The unnamed code was used with PBEsol to calculate the mean nearest-neighbour distance and band gap of the 7 crystals of space group Pnma that contain selenium tabulated below.

| crystal | mean nearest-neighbour distance (Å) | band gap (eV) |
|---|---|---|
| LaScSe3 | 2.7065 | 1.18 |
| Bi2Se3 | 2.7972 | 0.88 |
| In2Se3 | 2.5943 | 0.83 |
| BaZrSe3 | 2.7584 | 0.33 |
| TiSe | 2.5114 | 0.00 |
| BaFe2Se3 | 2.5065 | 0.00 |
| CuPSe | 2.2270 | 0.00 |

On the whole, band gap and mean nearest-neighbour distance rise together: where the band gap is larger, the mean nearest-neighbour distance tends to be larger as well. One counter-example is LaScSe3, whose band gap of 1.18 eV is larger than the 0.88 eV of Bi2Se3. Even so, its mean nearest-neighbour distance is smaller, at 2.7065 Å compared with 2.7972 Å. Bi2Se3 has the largest mean nearest-neighbour distance of all entries, at 2.7972 Å. At the other end is CuPSe, with 2.2270 Å.